This table holds 12 crystals that contain niobium. Each row gives the Young's modulus and elastic constant C13, calculated with MACE-MPA-0 in MACE. These calculations do not show whether all of these crystals can be made. Some of them exist only on paper.

| crystal | structure | Young's modulus (GPa) | C13 (GPa) |
|---|---|---|---|
| HfTaNb2N4 | R-3m | 219.65 | 299 |
| TiNb2MoN4 | P-3m1 | 425.93 | 228 |
| NbS | I4_1md | 238.61 | 214 |
| TaNbW3 | I4mm | 291.41 | 208 |
| Ta3Nb3V2N8 | P3m1 | 327.62 | 174 |
| Nb3Cr3Si2 | R32 | 256.53 | 150 |
| TiNbCo6 | P-6m2 | 208.44 | 128 |
| ZrNbPb2O6 | P4/m | 133.62 | 113 |
| NbAl5Pt2 | I4/mmm | 173.22 | 109 |
| Sr4TaNbAl2O12 | I4/mmm | 246.24 | 95 |
| YNbSi4 | I4/mmm | 147.53 | 68 |
| Li2NbCr3O8 | R-3m | 116.26 | 63 |

The Young's modulus of TiNb2MoN4 is 425.93 GPa. This is the highest value here. The lowest value belongs to Li2NbCr3O8, at 116.26 GPa. Crystals with a higher Young's modulus mostly have a higher elastic constant C13 as well.

HfTaNb2N4 has a Young's modulus of 219.65 GPa and an elastic constant C13 of 299 GPa. Ta3Nb3V2N8 has a higher Young's modulus, 327.62 GPa. Its elastic constant C13, 174 GPa, is nonetheless lower. This pair goes against the trend. Group the crystals. Those that contain nitrogen (3 of them) average 324.40 GPa in Young's modulus. The remaining ones average 201.32 GPa.